### Crystals of space group P-43m, with calculated Poisson's ratio and transverse speed of sound

The following values of Poisson's ratio and transverse speed of sound were obtained by calculation for 13 crystals of space group P-43m. All calculations used PBEsol as implemented in Quantum ESPRESSO 7.5.

```
crystal   Poisson's ratio  transverse speed of sound (km/s)
Be4TeS3              0.22                              4.13
Mg3ZnTe4             0.35                              1.80
Au4BrN               0.48                              0.53
SiC7                 0.13                             10.01
Cd4Se3S              0.37                              1.70
In3BAs4              0.29                              2.39
Na7LiS4              0.27                              3.00
ZnBe3Se4             0.25                              3.10
AlIn3As4             0.29                              2.37
Zn4TeSe3             0.31                              2.23
ZnCd3Te4             0.34                              1.66
B4SbAs3              0.16                              4.54
CaZn3O4              0.40                              2.40
```

Among these crystals the Poisson's ratio is highest for Au4BrN (0.48) and lowest for SiC7 (0.13). In general, the Poisson's ratio is lower where the transverse speed of sound is higher. One departure from this concerns CaZn3O4 and Zn4TeSe3. Although the transverse speed of sound of CaZn3O4 is higher, at 2.40 km/s against 2.23 km/s, its Poisson's ratio is higher, at 0.40 against 0.31.